# Calculated maximum gap near the Fermi level, distance to the site's neighbours and change in volume per atom of point defects in crystals that contain mercury

In the table I have put together the maximum gap near the Fermi level, distance to the site's neighbours and change in volume per atom of 8 point defects in crystals that contain mercury. I calculated every value myself in the unnamed code at the r2SCAN level.

```
crystal     crystal structure                                                                defect  max. gap near the Fermi level (eV)  mean distance to neighbours (Å)  change in volume (%)
Hg2SiGeP4                 I-4                                            Te-doped, cell of 40 atoms                                 0.8                             2.78                 2.790
Cu2HgSiTe4              I-42m                                            In-doped, cell of 40 atoms                                 0.3                             2.78                 1.335
Cu2HgSnSe4              I-42m                                            Bi-doped, cell of 40 atoms                                 0.2                             2.79                 1.004
HgTe                   P3_221  I-doped, +2.25% biaxial strain in the (0001) plane, cell of 24 atoms                                 0.5                             2.99                 0.976
Cd5HgSe5S                  R3                                            Mg-doped, cell of 24 atoms                                 1.0                             2.56                −0.795
InHgPSe                   R3m                                                              7.69% Ga                                 0.2                             2.42                −1.008
MgHgTe2                 I-42d                                                                25% Ag                                 0.9                             2.76                −1.009
CaHgGeSe3                 P-6                                            Al-doped, cell of 36 atoms                                 0.8                             2.29                −1.979
```

Crystals with a larger distance to the site's neighbours mostly have a larger change in volume per atom as well, though this is a tendency and not a strict rule. For I-doped HgTe and Te-doped Hg2SiGeP4, the relation is reversed. The distance to the site's neighbours of I-doped HgTe is larger (2.99 Å against 2.78 Å), but its change in volume per atom is smaller (0.976 % against 2.790 %). I found the largest change in volume per atom for Te-doped Hg2SiGeP4, at 2.790 %, while the smallest belongs to Al-doped CaHgGeSe3, at −1.979 %.